Computed surface energy and density of states near the Fermi level for a set of films with (10-10) faces

The table below lists the surface energy and density of states near the Fermi level of 10 films with (10-10) faces, all calculated with PBE in VASP.

| crystal | crystal structure | film | surface energy (J/m²) | DOS within 0.2 eV of the Fermi level (states/eV per atom) |
|---|---|---|---|---|
| Ta2N(10-10) | CdI2 type | 10.8 Å | 2.988 | 0.61 |
| Ta2NbN3(10-10) | P-62c | 13.6 Å | 3.013 | 0.38 |
| Al2In(10-10) | CdI2 type | 13.3 Å | 0.260 | 0.45 |
| MoC(10-10) | NiAs type | 10.1 Å | 2.127 | 0.41 |
| TiTaB2(10-10) | R-3m | 4.7 Å | 3.687 | 0.62 |
| PtSn3Te8(10-10) | P-3m1 | 11.1 Å | 0.292 | 0.62 |
| ZrTa2N3(10-10) | P-62m | 9.2 Å | 2.780 | 0.39 |
| GaSe(10-10) | NiAs type | 13.3 Å | 0.288 | 0.36 |
| NbReSi(10-10) | P-62m | 17.9 Å | 2.556 | 0.56 |
| NbN(10-10) | NiAs type | 7.7 Å | 2.148 | 0.47 |

In this table, the surface energy and the density of states near the Fermi level show no clear relation to each other.